Crystals of space group Imma: maximum zone-centre phonon frequency without LO shift, density and lattice parameter a

Here are maximum zone-centre phonon frequency without LO shift, density and lattice parameter a for 6 crystals of space group Imma. The calculations used CHGNet 0.3.0 and were carried out in the chgnet package.

```
crystal,"max. phonon at Γ, no LO shift (cm⁻¹)",density (g/cm³),a (Å)
SiO2,1211.4,1.7,5.28
MgTiO3,678.4,3.8,5.46
NiCuO4,557.7,4.6,5.60
TiMnO3,751.0,4.6,5.47
TiZnO3,737.0,5.1,5.50
ZnFeNiO4,507.8,5.4,5.87
```

A larger lattice parameter a tends to go with a lower maximum zone-centre phonon frequency without LO shift. TiMnO3 and MgTiO3 are one exception to this. The lattice parameter a of TiMnO3 is larger (5.47 Å against 5.46 Å). Its maximum zone-centre phonon frequency without LO shift is higher (751.0 cm⁻¹ against 678.4 cm⁻¹). The maximum zone-centre phonon frequency without LO shift ranges from 507.8 cm⁻¹ for ZnFeNiO4 to 1211.4 cm⁻¹ for SiO2.